Crystals that contain hafnium: band gaps

This table holds band gaps of 15 crystals that contain hafnium. None of it is measured. I calculated everything with PBEsol in GPAW with local orbitals. The mean atomic mass column comes straight from the formula.

```
crystal	structure	band gap (eV)	mean atomic mass (u)
HfSn3S8	Pmmm	0.00	65.92
HfC	P6_3mc	0.00	95.25
ZrHfPb4	P-1	0.00	183.09
HfCo	CsCl type	0.00	118.71
Hf3Co3Si2Ge	P-6	0.00	93.45
SrHfRu4Si4	C2/m	0.00	78.27
HfSn3Se8	Pmmm	0.00	97.20
HfSn3O8	Pmmm	0.83	55.22
HfSiGeSnO8	Pmmm	1.18	43.83
HfSiSn2O8	Pmmm	1.36	47.67
Hf2SiSnO8	Immm	1.85	52.65
Hf2SiSnO8	I-4m2	3.44	52.65
Hf2TiSiO8	I-4m2	3.65	46.74
HfO2	Pbca	3.82	70.16
HfSiO4	F-43m	5.10	45.10
```

- The band gap and the mean atomic mass tend to move in opposite directions here.
- One exception: HfO2 has a larger band gap than HfSiGeSnO8, 3.82 eV against 1.18 eV, but its mean atomic mass is higher, 70.16 u against 43.83 u.
- Crystals that contain oxygen (8 of them) show a mean band gap of 2.65 eV. The others show 0.00 eV.

Not all of these crystals are known to be makeable. Some are only hypothetical, and calculations like these do not settle the question.